## Point defects in crystals that contain oxygen: maximum gap near the Fermi level and maximum atomic spin moment

Here are maximum gap near the Fermi level and maximum atomic spin moment for 15 point defects in crystals that contain oxygen. The calculations used AM05 and were carried out in VASP. The input structures had been relaxed with PBEsol.

| crystal | crystal structure | defect | max. gap near the Fermi level (eV) | max. spin moment of an atom (μB) |
|---|---|---|---|---|
| ZrHf3O8 | Pmm2 | N-doped, cell of 24 atoms | 3.035 | 0.424 |
| Ge2N2O | Cmc2_1 | P-doped, cell of 30 atoms | 1.272 | 0.351 |
| GeSn3O8 | Immm | N-doped, cell of 24 atoms | 0.527 | 0.556 |
| Li2TaNbO6 | R3 | Li vacancy (site 1 of 2), cell of 39 atoms | 3.241 | 0.109 |
| ThO2 | I4/mmm | Cl-doped, −2% biaxial strain in the (001) plane, cell of 24 atoms | 3.993 | 0.076 |
| In2SiGeO7 | Cm | Al-doped, cell of 44 atoms | 2.284 | 0.329 |
| ZrTi2Pb3O9 | Pm | Fe-doped, cell of 30 atoms | 0.914 | 3.028 |
| Zr3HfO8 | P-42m | Zr vacancy (site 1 of 2), cell of 23 atoms | 3.170 | 0.554 |
| InGaZnO4 | R3m | Ga vacancy, cell of 27 atoms | 1.489 | 0.382 |
| Rb2KTaO8 | I-42m | Rb vacancy, cell of 23 atoms | 3.343 | 0.098 |
| Zr3GeO8 | I-42m | Zr vacancy (4-fold site), cell of 23 atoms | 3.796 | 0.549 |
| CsRbO | half-Heusler | Cs vacancy, −0.5% biaxial strain in the (001) plane, cell of 23 atoms | 1.733 | 0.127 |
| La3YO6 | P3m1 | As-doped, cell of 30 atoms | 2.314 | 0.295 |
| SnO2 | P4_2/mnm | N-doped, cell of 24 atoms | 0.696 | 0.581 |
| ZrHfGeSnO8 | I-4 | Al-doped, cell of 48 atoms | 3.529 | 0.095 |

The maximum atomic spin moment ranges from 0.076 μB for Cl-doped ThO2 to 3.028 μB for Fe-doped ZrTi2Pb3O9. The maximum gaps near the Fermi level mostly run against the maximum atomic spin moments. A crystal with a larger maximum atomic spin moment usually has a smaller maximum gap near the Fermi level. Compare the Zr vacancy in Zr3GeO8 with the Cs vacancy in CsRbO. The maximum atomic spin moment of the Zr vacancy in Zr3GeO8, 0.549 μB, is larger than the 0.127 μB of the Cs vacancy in CsRbO. The maximum gap near the Fermi level of the Zr vacancy in Zr3GeO8, 3.796 eV, is larger than the 1.733 eV of the Cs vacancy in CsRbO. This goes against the tendency. N-doped GeSn3O8 and the Zr vacancy in Zr3GeO8 have nearly the same maximum atomic spin moment, 0.556 μB and 0.549 μB. Their maximum gaps near the Fermi level differ clearly, at 0.527 eV and 3.796 eV. For the 5 crystals that contain zirconium, the maximum atomic spin moment averages 0.930 μB. For all others it averages 0.290 μB.